Each row is one of 19 films with (001) faces. The ionisation energy, electron affinity and minimum direct gap come from calculations with HSE06@PBE. The program was GPAW. The geometries come from an earlier relaxation with r2SCAN.

| crystal | crystal structure | film | ionisation energy (eV) | electron affinity (eV) | minimum direct gap (eV) |
|---|---|---|---|---|---|
| Pb3TeSe2(001) | Immm | 19.8 Å | 4.66 | 4.02 | 0.6 |
| Pb2TeSe(001) | C2/m | 14.5 Å | 4.37 | 3.42 | 1.0 |
| KHgSe(001) | C2/m | 7.2 Å | 3.71 | 2.20 | 1.7 |
| Si3Sn(001) | Cmcm | 8.0 Å, H-capped | 5.01 | 3.23 | 1.8 |
| PbS(001) | rock salt | 11.8 Å | 4.85 | 2.93 | 1.9 |
| KNaTe(001) | Pnma | 13.9 Å | 4.01 | 1.47 | 2.5 |
| Al2Ga2GeO8(001) | C2/m | 22.9 Å | 8.03 | 4.66 | 3.4 |
| Si(001) | diamond | 4.1 Å, H-capped | 6.16 | 3.08 | 3.4 |
| Cs3HF2(001) | Immm | 19.2 Å | 3.65 | 0.65 | 3.7 |
| CsGaS2(001) | C2/c | 5.5 Å | 5.58 | 1.68 | 3.9 |
| AgReO4(001) | I4_1/a | 11.3 Å | 8.44 | 4.71 | 3.9 |
| GeO2(001) | P4_12_12 | 14.4 Å | 9.39 | 5.28 | 4.1 |
| ZnS(001) | P4_2/mnm | 3.8 Å | 7.30 | 2.93 | 4.5 |
| Na2Be2O3(001) | P2_1/c | 9.8 Å | 6.03 | 1.40 | 4.7 |
| CaI2(001) | Pnnm | 11.4 Å | 6.63 | 1.96 | 4.7 |
| NaH(001) | rock salt | 9.6 Å | 4.91 | 0.87 | 4.9 |
| NaReO4(001) | I4_1/a | 5.8 Å | 9.21 | 3.80 | 5.4 |
| CsReO4(001) | I4_1/amd | 11.0 Å | 8.55 | 2.67 | 5.9 |
| NaBF4(001) | Cmcm | 6.9 Å | 11.10 | 1.13 | 10.2 |

Here minimum direct gap and ionisation energy mostly rise together. A larger minimum direct gap usually comes with a higher ionisation energy. Compare NaH(001) and Al2Ga2GeO8(001). NaH(001) has the larger minimum direct gap, 4.9 eV against 3.4 eV. But its ionisation energy, 4.91 eV, is lower than the 8.03 eV of Al2Ga2GeO8(001). 3 crystals in the table contain rhenium. Their mean ionisation energy is 8.73 eV. The rest average 5.96 eV. Of all the crystals here, NaBF4(001) has the highest ionisation energy: 11.10 eV. At the other end sits Cs3HF2(001), with 3.65 eV.